Calculated quantities: longitudinal speed of sound and bulk modulus. Set: 12 crystals of space group Pm. Method: PET-OMat-S. Program: UPET 0.3.1.

\begin{tabular}{lrr}
\hline
crystal & longitudinal speed of sound (km/s) & bulk modulus (GPa) \\
\hline
Mg3Zn5Cd2Te10 & 3.49 & 37.77 \\
AlIn7Sb2N6 & 3.53 & 41.19 \\
ZrCu2PbSe4 & 3.74 & 59.70 \\
Zn7CdTe4Se2S2 & 3.91 & 48.50 \\
Fe9NiPdPt & 4.56 & 141.92 \\
Nb2Mo2Se3S3 & 4.57 & 73.16 \\
TaW4Mo3 & 5.01 & 258.05 \\
ZrNi2IrSi4 & 5.57 & 152.12 \\
MgMnCu4Si2S8 & 5.67 & 75.67 \\
CoNi2PtSi4 & 5.89 & 174.90 \\
HfTi2WSi4 & 6.11 & 164.15 \\
Si5SnN8 & 8.76 & 175.54 \\
\hline
\end{tabular}

Crystals with a higher bulk modulus mostly have a higher longitudinal speed of sound as well. The tendency does not hold for TaW4Mo3 compared with HfTi2WSi4. Although the bulk modulus of TaW4Mo3 is higher (258.05 GPa against 164.15 GPa), its longitudinal speed of sound, 5.01 km/s, is lower than the 6.11 km/s of HfTi2WSi4. Averaged over the 3 crystals that contain selenium, the bulk modulus is 60.45 GPa. Averaged over the rest, it is 135.70 GPa.